**Computed values: formation energy and elastic constant C12 of crystals of space group R-3c**

Each row is one of 11 crystals of space group R-3c. The formation energy and elastic constant C12 come from calculations with MACE-MPA-0+D3(BJ). The program was MACE.

| crystal | formation energy (eV/atom) | C12 (GPa) |
|---|---|---|
| AlInO3 | -2.452 | 246 |
| ScInO3 | -2.649 | 190 |
| Lu2O3 | -3.920 | 142 |
| LaAlO3 | -3.584 | 139 |
| Y2O3 | -3.746 | 131 |
| MgGeO3 | -2.211 | 105 |
| MgSiO3 | -2.757 | 93 |
| LiBiO3 | -1.432 | 87 |
| ZnCS3 | -0.096 | 68 |
| ZnSe3C | 0.222 | 46 |
| Rb3AuO2 | -1.098 | 21 |

Here formation energy and elastic constant C12 mostly move in opposite directions. A higher formation energy usually comes with a lower elastic constant C12. AlInO3 and Y2O3 break the pattern. With -2.452 eV/atom against -3.746 eV/atom, AlInO3 has the higher formation energy. Its elastic constant C12 of 246 GPa is higher than the 131 GPa of Y2O3.